# Calculated Poisson's ratio, transverse speed of sound and shear modulus of crystals that contain nickel

Calculations with WC in SIESTA 5.4.2 gave the Poisson's ratio, transverse speed of sound and shear modulus listed here for 9 crystals that contain nickel.

```json
[
  {"crystal": "Ni3Pd", "structure": "Cu3Au type", "Poisson's ratio": 0.318, "transverse speed of sound (km/s)": 3.063, "shear modulus (GPa)": 95.1},
  {"crystal": "Ni3Ru", "structure": "Cu3Au type", "Poisson's ratio": 0.323, "transverse speed of sound (km/s)": 3.161, "shear modulus (GPa)": 102.7},
  {"crystal": "Al2NiAg", "structure": "R-3m", "Poisson's ratio": 0.333, "transverse speed of sound (km/s)": 2.751, "shear modulus (GPa)": 48.4},
  {"crystal": "CoNiAu2Sn4", "structure": "C2/m", "Poisson's ratio": 0.341, "transverse speed of sound (km/s)": 2.014, "shear modulus (GPa)": 42.9},
  {"crystal": "NiO", "structure": "R-3m", "Poisson's ratio": 0.345, "transverse speed of sound (km/s)": 3.269, "shear modulus (GPa)": 75.0},
  {"crystal": "MgNi2Te3", "structure": "P6_322", "Poisson's ratio": 0.353, "transverse speed of sound (km/s)": 1.963, "shear modulus (GPa)": 27.2},
  {"crystal": "NiO", "structure": "rock salt", "Poisson's ratio": 0.363, "transverse speed of sound (km/s)": 2.867, "shear modulus (GPa)": 57.4},
  {"crystal": "NiO", "structure": "P4_2/mmc", "Poisson's ratio": 0.400, "transverse speed of sound (km/s)": 2.613, "shear modulus (GPa)": 44.2},
  {"crystal": "NiAu3", "structure": "Cu3Au type", "Poisson's ratio": 0.421, "transverse speed of sound (km/s)": 1.374, "shear modulus (GPa)": 32.8}
]
```

Crystals with a higher transverse speed of sound mostly had a higher shear modulus as well. A counterexample was NiO (R-3m) compared with Ni3Pd. Its transverse speed of sound of 3.269 km/s exceeded the 3.063 km/s of Ni3Pd, but its shear modulus of 75.0 GPa was lower than the 95.1 GPa of Ni3Pd. At the top of the range in shear modulus stood Ni3Ru with 102.7 GPa, and at the bottom MgNi2Te3 with 27.2 GPa.